The table below lists the Young's modulus, density, bulk modulus and formation energy of 10 crystals that contain germanium, all calculated with SevenNet-l3i5 in SevenNet.

```
crystal,structure,Young's modulus (GPa),density (g/cm³),bulk modulus (GPa),formation energy (eV/atom)
Mg2SiGeO6,Cc,132,3.468,95.86,-2.46
Si2GeSnO8,P2/m,349,5.502,228.61,-2.03
ZrGeSn2O8,Pm,228,6.066,185.09,-2.01
Ru4Si3Ge,P2_1,149,8.487,145.42,-0.55
Ni3PtSiGe3,Pm,111,9.114,147.44,-0.41
VSiGe,F222,204,6.065,172.10,-0.30
FeSiGe,I4/mmm,150,6.496,126.82,-0.26
TaNb3In2Ge4Sb2,I4mm,107,8.744,124.68,-0.16
GeSnPb2,P3m1,16,7.179,42.26,0.16
NbGeC2,P3m1,179,5.870,177.43,0.27
```

Among the crystals in the table, Si2GeSnO8 has the highest Young's modulus, at 349 GPa, and GeSnPb2 the lowest, at 16 GPa. Crystals with a higher bulk modulus tend to have a higher Young's modulus as well, although the relation is not strict. The comparison of Ni3PtSiGe3 with FeSiGe runs against this pattern. Although Ni3PtSiGe3 has a higher bulk modulus (147.44 GPa versus 126.82 GPa), its Young's modulus of 111 GPa is lower than that of FeSiGe (150 GPa). If the table is divided into the 3 crystals that contain oxygen and the others, the mean Young's modulus of the two groups is 236 GPa and 131 GPa respectively. These calculations say nothing about whether every crystal listed can actually be made, and some exist only on paper.